**Densities of states near the Fermi level across crystals of space group P3m1**

These are calculated values, not measured ones: densities of states near the Fermi level for 10 crystals of space group P3m1, computed with TPSS using VASP 6.6.1. These runs start from structures that had already been relaxed with PBE. The mean atomic mass follows from the formula alone and was not computed.

```
crystal,mean atomic mass (u),DOS within 0.2 eV of the Fermi level (states/eV per atom)
InAgAu2Sn,147.07,0.35
Ge3Sn,84.15,0.17
Ge3C,57.48,0.27
HfTi2CN2,52.37,0.37
Ti2NbMoN4,42.58,0.64
ZnAl2GeC,40.80,0.42
Al2CuGeC,40.43,0.25
TaSi3C4,39.16,0.29
CaAl2GeC,35.74,0.20
Si3GeC2,30.15,0.24
```

Sorting by mean atomic mass does not put the density of states near the Fermi level in any recognizable order. Averaged over the 6 entries that contain germanium, the density of states near the Fermi level is 0.26 states/eV per atom. The remaining crystals average 0.41 states/eV per atom. Keep in mind that these calculations say nothing about whether each crystal can be made. Some of them exist only on paper.